**Point defects in crystals that contain germanium: substitution energy and density of states near the Fermi level**

The table below lists the substitution energy and density of states near the Fermi level of 6 point defects in crystals that contain germanium, all calculated with rev-vdW-DF2 in Quantum ESPRESSO.

```
crystal     crystal structure                      defect  substitution energy (eV)  DOS within 0.4 eV of the Fermi level (states/eV per atom)
GeSe2               CdI2 type  Sb-doped, cell of 27 atoms                     -0.08                                                       0.32
GaGe2SbTe5               P3m1  Mg-doped, cell of 36 atoms                     -1.10                                                       0.33
GeSnSe4                  P2/m  Sb-doped, cell of 24 atoms                      0.06                                                       0.33
GeSn2Se6                P-3m1  Bi-doped, cell of 36 atoms                      0.86                                                       0.38
CdSiGe2Te5               P3m1  Al-doped, cell of 36 atoms                     -0.76                                                       0.48
AuGe2SbTe5               P3m1  Pb-doped, cell of 36 atoms                     -0.44                                                       0.51
```

I could not find a clear connection between the density of states near the Fermi level and the substitution energy in these results. For the 3 crystals that contain selenium, the average substitution energy comes to 0.28 eV, against -0.77 eV for the remaining crystals. Bi-doped GeSn2Se6 comes out with the highest substitution energy in the table, 0.86 eV, whilst Mg-doped GaGe2SbTe5 has the lowest substitution energy, -1.10 eV.